Longitudinal speed of sound, elastic constant C33 and Poisson's ratio calculated for crystals that contain calcium

For 15 crystals that contain calcium, the longitudinal speed of sound, elastic constant C33 and Poisson's ratio were calculated with PET-OMat-S using UPET, and the results are collected in the table.

```
crystal,structure,longitudinal speed of sound (km/s),C33 (GPa),Poisson's ratio
CaLiBi,P4/nmm,3.4,43.46,0.203
Ca2GaAgSe4,I-42m,3.5,48.46,0.416
CaLaIn2,I4/mmm,3.5,62.57,0.272
CaLi2,P6_3/mmc,4.1,20.97,0.365
CaTiGa4,P6/mmm,4.4,78.11,0.280
Ca2PH,P3m1,4.5,35.11,0.358
CaP2C,R-3m,4.6,59.34,0.403
CaGe2,R-3m,4.7,80.26,0.210
CaZnCd2O4,P3m1,4.8,119.61,0.397
CaCdO2,P-4m2,5.0,83.57,0.390
CaCo2O6,P-31m,6.2,126.67,0.320
CaMgFe4O8,R3m,7.5,242.81,0.293
Ca2TiNiO6,P4/mmm,7.7,261.12,0.241
Ca2TiCoO6,P4/mmm,8.0,247.77,0.260
CaMg2N2,P-3m1,8.2,166.94,0.208
```

On the whole, the longitudinal speed of sound was higher where the elastic constant C33 was higher, although the tendency was not strict. CaLaIn2 did not follow this tendency. Its elastic constant C33 was higher than that of Ca2PH (62.57 GPa against 35.11 GPa), yet its longitudinal speed of sound was lower, at 3.5 km/s against 4.5 km/s. Another exception was found for CaLiBi and CaLi2. Although the elastic constant C33 of CaLiBi was higher (43.46 GPa, compared with 20.97 GPa for CaLi2), its longitudinal speed of sound of 3.4 km/s was lower than the 4.1 km/s of CaLi2.